## Computed shear modulus, density, mean nearest-neighbour distance and Debye temperature for crystals of space group P4/nmm

Listed below are shear modulus, density, mean nearest-neighbour distance and Debye temperature of 9 crystals of space group P4/nmm. Every value was calculated with PET-OMAD-S using UPET.

```json
[
  {"crystal": "HfTiC2", "shear modulus (GPa)": 166.9, "density (g/cm³)": 9.296, "mean nearest-neighbour distance (Å)": 2.157, "elastic Debye temperature (K)": 623.9},
  {"crystal": "PbBrF", "shear modulus (GPa)": 16.6, "density (g/cm³)": 7.808, "mean nearest-neighbour distance (Å)": 2.749, "elastic Debye temperature (K)": 174.3},
  {"crystal": "YInN2", "shear modulus (GPa)": 102.8, "density (g/cm³)": 7.136, "mean nearest-neighbour distance (Å)": 2.274, "elastic Debye temperature (K)": 526.1},
  {"crystal": "TaNbAl6", "shear modulus (GPa)": 84.7, "density (g/cm³)": 5.791, "mean nearest-neighbour distance (Å)": 2.705, "elastic Debye temperature (K)": 503.4},
  {"crystal": "CsLiTe", "shear modulus (GPa)": 7.9, "density (g/cm³)": 4.383, "mean nearest-neighbour distance (Å)": 3.154, "elastic Debye temperature (K)": 137.9},
  {"crystal": "CsLiSe", "shear modulus (GPa)": 13.8, "density (g/cm³)": 4.338, "mean nearest-neighbour distance (Å)": 2.949, "elastic Debye temperature (K)": 193.7},
  {"crystal": "CsLiS", "shear modulus (GPa)": 15.8, "density (g/cm³)": 3.811, "mean nearest-neighbour distance (Å)": 2.825, "elastic Debye temperature (K)": 229.3},
  {"crystal": "NaMgSb", "shear modulus (GPa)": 15.3, "density (g/cm³)": 3.471, "mean nearest-neighbour distance (Å)": 2.976, "elastic Debye temperature (K)": 231.9},
  {"crystal": "KLiSe", "shear modulus (GPa)": 15.4, "density (g/cm³)": 2.911, "mean nearest-neighbour distance (Å)": 2.849, "elastic Debye temperature (K)": 263.9}
]
```

In most cases, the Debye temperature is higher where the shear modulus is higher. Against the trend, the Debye temperature of PbBrF (174.3 K) is lower than that of NaMgSb (231.9 K), even though the shear modulus of PbBrF is higher, 16.6 GPa against 15.3 GPa. Step by step down the group, the Debye temperature goes down: CsLiS 229.3 K, CsLiSe 193.7 K, CsLiTe 137.9 K. A mean Debye temperature of 206.2 K belongs to the 4 crystals that contain lithium. For the remaining crystals it is 411.9 K. With 623.9 K, HfTiC2 has the highest Debye temperature in the table, while CsLiTe has the lowest, 137.9 K.